### Computed elastic constant C33, birefringence, refractive index and volume per atom for a set of crystals that contain gallium

The table lists the elastic constant C33, birefringence, refractive index and volume per atom of 12 crystals that contain gallium, calculated with PBEsol in VASP.

\begin{tabular}{lrrrr}
\hline
crystal & C33 (GPa) & birefringence, extraordinary less ordinary index & long-wavelength refractive index & volume per atom (Å³) \\
\hline
CsGaF4 (I-4m2) & 22.6 & 0.010 & 1.45 & 19.7 \\
ScGaBi2O6 (R-3) & 180.4 & -0.206 & 2.52 & 12.7 \\
GaF3 (R-3c) & 132.6 & 0.010 & 1.53 & 11.7 \\
ScAl2GaN4 (P3m1) & 290.9 & -0.006 & 2.37 & 11.6 \\
ScAl2Ga3N6 (P-4m2) & 253.4 & 0.004 & 2.39 & 11.5 \\
GaBiSO6 (P312) & 221.0 & 0.060 & 2.28 & 11.3 \\
GaAl3N4 (P-4m2) & 278.8 & -0.001 & 2.21 & 10.7 \\
LuAlGa2O6 (R3) & 271.7 & -0.027 & 2.03 & 10.3 \\
AlGa2BN4 (P-42m) & 332.1 & 0.030 & 2.35 & 9.6 \\
AlGa3O6 (R3) & 366.9 & -0.027 & 2.02 & 9.4 \\
AlGaO3 (R-3) & 398.3 & -0.013 & 1.94 & 9.1 \\
GaBN2 (P3m1) & 688.3 & 0.085 & 2.34 & 8.6 \\
\hline
\end{tabular}

No crystal in the table exceeds the elastic constant C33 of GaBN2, which is 688.3 GPa. None falls below that of CsGaF4, which is 22.6 GPa. Crystals with a higher elastic constant C33 tend to have a smaller volume per atom. ScAl2GaN4 and GaBiSO6 depart from this. ScAl2GaN4 has the higher elastic constant C33 (290.9 GPa against 221.0 GPa), yet its volume per atom is larger (11.6 Å³ against 11.3 Å³). For the 5 entries that contain nitrogen, the mean elastic constant C33 comes to 368.7 GPa. For the rest it is 227.6 GPa.